Results for crystals of three elements: densities

For 9 crystals of three elements, the densities were calculated with PET-MAD-S 1.6 in UPET. The results are given below. Mean atomic masses are taken from the chemical formulas, not from the calculations.

\begin{tabular}{lrrr}
\hline
crystal & structure & mean atomic mass (u) & density (g/cm³) \\
\hline
Y5GaN6 & Cm & 49.9 & 5.1 \\
CoBiTe & P2/m & 131.8 & 9.8 \\
YAlIn2 & P4/mmm & 86.4 & 6.3 \\
TiNb3N4 & Pm-3m & 47.8 & 7.6 \\
YBiCl6 & P4/mmm & 63.8 & 2.8 \\
CdHgS2 & R3m & 94.3 & 6.1 \\
FeAsCl & Pmn2\_1 & 55.4 & 5.6 \\
ScTaO4 & P2/c & 48.3 & 6.9 \\
Si3GeSn2 & P3m1 & 65.7 & 4.3 \\
\hline
\end{tabular}

In this set, the density does not follow the mean atomic mass in any clear way. Of the crystals listed, 3 contain yttrium. Their mean density is 4.7 g/cm³, while the others average 6.7 g/cm³.